**Band gap, formation energy, density and magnetocrystalline anisotropy energy: results for crystals that contain oxygen**

For 7 crystals that contain oxygen, band gap, formation energy, density and magnetocrystalline anisotropy energy were calculated with PBEsol using VASP. The results are listed below.

| crystal | band gap (eV) | formation energy (eV/atom) | density (g/cm³) | magnetic anisotropy, positive for an easy axis (meV/atom) |
|---|---|---|---|---|
| La2MnCdO6 (R-3) | 1.8 | −2.570 | 7.1 | 0.0106 |
| CaLa2MnO6 (R-3) | 1.8 | −2.977 | 6.1 | 0.0086 |
| La2MnZnO6 (R-3) | 1.8 | −2.698 | 7.1 | 0.0081 |
| La2MgMnO6 (R-3) | 1.7 | −2.995 | 6.6 | 0.0063 |
| SrMnWO6 (P312) | 1.6 | −2.372 | 5.9 | 0.0125 |
| SrMnSO6 (P312) | 0.8 | −1.880 | 4.3 | 0.0141 |
| SrMnSeO6 (P312) | 0.6 | −1.750 | 4.7 | 0.0095 |

- The highest magnetocrystalline anisotropy energy in the table belongs to SrMnSO6 at 0.0141 meV/atom, the lowest to La2MgMnO6 at 0.0063 meV/atom.
- Magnetocrystalline anisotropy energy and formation energy tend to rise together: where magnetocrystalline anisotropy energy is higher, formation energy is usually higher.
- SrMnWO6 and SrMnSeO6 do not fit this pattern. Magnetocrystalline anisotropy energy is higher for SrMnWO6 (0.0125 meV/atom against 0.0095 meV/atom), while its formation energy is lower (−2.372 eV/atom against −1.750 eV/atom).
- Of the crystals, 4 contain lanthanum. Their magnetocrystalline anisotropy energy averages 0.0084 meV/atom, against 0.0120 meV/atom for the remainder.